## Table of densities of states near the Fermi level for crystals of space group P-6m2

For 7 crystals of space group P-6m2 we calculated the densities of states near the Fermi level with vdW-DF-cx in SIESTA, and the results are gathered in the table below. The crystal structures used here had been relaxed beforehand with PBE+D3(BJ). The mean atomic mass in the table was not calculated but simply worked out from each formula.

```
crystal,mean atomic mass (u),DOS within 0.2 eV of the Fermi level (states/eV per atom)
ReWSe4,114,0.575
NbReSe4,99,0.735
TaMoSe4,99,0.438
TaFeP2I2,92,0.620
ReMoS4,68,0.570
NbWS4,67,0.425
NbWO4,57,0.423
```

There is a general tendency for the density of states near the Fermi level to be higher in crystals whose mean atomic mass is higher, with some exceptions. One exception to this is ReWSe4, which has a higher mean atomic mass than NbReSe4 (114 u against 99 u), yet its density of states near the Fermi level of 0.575 states/eV per atom is lower than the 0.735 states/eV per atom of NbReSe4. Looking at the density of states near the Fermi level, the values span from 0.423 states/eV per atom for NbWO4 to 0.735 states/eV per atom for NbReSe4. The 3 crystals that contain rhenium have a mean density of states near the Fermi level of 0.627 states/eV per atom, while the others average 0.476 states/eV per atom. Although the mean atomic mass of ReMoS4 (68 u) is almost equal to that of NbWS4 (67 u), the two crystals differ markedly in density of states near the Fermi level: 0.570 states/eV per atom against 0.425 states/eV per atom.